**Calculated band gaps of crystals that contain oxygen**

Consider the following 10 crystals that contain oxygen. Their band gaps were calculated using SIESTA at the LDA level, and the results are given in the table. It should be borne in mind that the atomic positions and cell shapes come from a prior relaxation with PBE. The mean atomic mass is simply worked out from the formula, and so stands apart from the calculated values.

| crystal | band gap (eV) | mean atomic mass (u) |
|---|---|---|
| Mg2ScGa3O8 (Cm) | 2.4 | 31 |
| GeO2 (rutile) | 0.8 | 35 |
| LiBiO3 (R-3c) | 0.4 | 53 |
| HfSiO4 (F-43m) | 5.1 | 45 |
| BaSrTiRuO6 (P4mm) | 0.0 | 47 |
| ZrHfGe2O6 (P4/mmm) | 1.3 | 51 |
| MnNi2O3 (P-3m1) | 0.0 | 37 |
| SrSc2SnO6 (R3) | 2.9 | 39 |
| W2TeO9 (Cmmm) | 0.4 | 53 |
| ScBiO3 (R3c) | 3.0 | 60 |

No clear tendency links the band gaps to the mean atomic masses of these crystals. Averaged over the 3 crystals that contain scandium, the band gap comes to 2.8 eV, compared with 1.1 eV for the rest.